This page collects the linear thermal expansion coefficient at 300 K, bulk modulus and shear modulus of 17 crystals of space group P4/mmm, as calculated with PBEsol in VASP 6.6.1.

```
crystal  linear thermal expansion at 300 K (×10⁻⁶/K)  bulk modulus (GPa)  shear modulus (GPa)
ZrHf3N4                                            6               286.3               170.57
TaCo2Ru                                            8               283.0               140.42
AgIr3                                              8               276.6               137.52
Al2RuOs                                            8               238.0               120.90
TaPd                                               8               230.7                86.12
Al2RhIr                                            8               230.2               105.10
Ti2RuMo                                            7               209.6                82.11
ZrHfB2                                             6               176.7                86.98
HfTiH4                                             6               152.1                35.30
Hg2Ir                                              8               129.7                53.04
Sc2AgRh                                           13               120.8                40.76
SrCaF4                                            19                79.9                36.99
La2PTe                                            11                71.2                38.06
Mg4GeSn                                           16                47.8                33.30
SnPbTe2                                           22                46.7                29.07
K2BrCl                                            40                16.8                 8.94
CsKBr2                                            46                13.6                 6.48
```

Crystals with a higher bulk modulus mostly show a higher shear modulus as well, with some exceptions. Comparing HfTiH4 and Sc2AgRh shows an exception. The bulk modulus is higher for HfTiH4 (152.1 GPa) than for Sc2AgRh (120.8 GPa). The shear modulus, however, is lower for HfTiH4 (35.30 GPa) than for Sc2AgRh (40.76 GPa).

Of all the entries, ZrHf3N4 comes out with the highest shear modulus (170.57 GPa) and CsKBr2 with the lowest shear modulus (6.48 GPa). Of the crystals in the table, 3 contain ruthenium. Their mean shear modulus is 114.48 GPa, while that of the others is 62.02 GPa.